## Worked example with crystals that contain carbon and their extinction coefficient at 193 nm and onset of strong absorption

In this example we computed the extinction coefficient at 193 nm and onset of strong absorption of 6 crystals that contain carbon. Every calculation used r2SCAN+D3(BJ) and was run in VASP.

```json
[
  {"crystal": "ZnCN2 (R-3m)", "extinction coefficient at 193 nm": 1.354, "onset of absorption above 10 per μm (eV)": 4.482},
  {"crystal": "CdCN2 (R-3m)", "extinction coefficient at 193 nm": 1.248, "onset of absorption above 10 per μm (eV)": 4.411},
  {"crystal": "ZnCdC2N4 (R-3m)", "extinction coefficient at 193 nm": 1.155, "onset of absorption above 10 per μm (eV)": 4.441},
  {"crystal": "Te2C (Cmce)", "extinction coefficient at 193 nm": 0.769, "onset of absorption above 10 per μm (eV)": 1.368},
  {"crystal": "Se2C (Cmce)", "extinction coefficient at 193 nm": 0.507, "onset of absorption above 10 per μm (eV)": 2.570},
  {"crystal": "CO2 (Cmce)", "extinction coefficient at 193 nm": 0.000, "onset of absorption above 10 per μm (eV)": 8.411}
]
```

Sorting the crystals by extinction coefficient at 193 nm did not put the onset of strong absorption in any clear order. Averaged over the 3 crystals that contain nitrogen, the extinction coefficient at 193 nm was 1.252. Averaged over the others, it was 0.425.